The table below gives the effective electron mass, formation energy, band gap and effective hole mass of 17 crystals that contain arsenic. All values were obtained from PBEsol calculations carried out in VASP 6.6.1.

```
crystal,structure,electron mass (mₑ),formation energy (eV/atom),band gap (eV),hole mass (mₑ)
Ga5BAs6,Pmm2,0.07,-0.198,0.5,0.095
Al4Ga2Sb3As3,Pm,0.06,-0.211,0.4,0.128
AlGa10InAs2P10,P1,0.23,-0.231,0.5,0.206
Ga2AsBr,Pmn2_1,0.43,-0.247,0.7,0.823
Al2Ga2SbAs3,C2,0.07,-0.289,0.7,0.132
Al2Ga3As5,Imm2,0.06,-0.360,1.0,0.139
AlGa5As4P2,P1,0.07,-0.360,1.0,0.145
Al5In2SbAsP5,Cm,0.34,-0.367,0.8,0.363
Al6As5P,Pm,0.30,-0.454,1.2,0.249
Si3GeAs4O2,P1,0.33,-0.616,0.7,0.537
Li3As,P6_3/mmc,0.28,-0.715,0.5,0.492
NaCaAs,P4/nmm,0.20,-0.739,1.0,2.455
BaAsH,R3m,0.39,-0.748,0.5,0.262
Li4Mg4AsP3,P-43m,0.30,-0.756,1.2,0.350
Ca6Sb2AsN,Fm-3m,0.22,-1.059,0.5,0.155
Sn2As2O7,P2_1/c,1.17,-1.274,2.1,1.721
SiAsPO7,P2_1,0.57,-1.970,3.1,2.362
```

Of the crystals in the table, 3 contain oxygen. Their mean effective electron mass is 0.69 mₑ, whereas the remaining crystals average 0.22 mₑ. Broadly speaking, the effective electron mass follows the effective hole mass: where one is larger, the other is usually larger. The comparison of NaCaAs with BaAsH runs counter to this trend. Although NaCaAs has the larger effective hole mass of the two (2.455 mₑ against 0.262 mₑ), its effective electron mass is smaller (0.20 mₑ against 0.39 mₑ).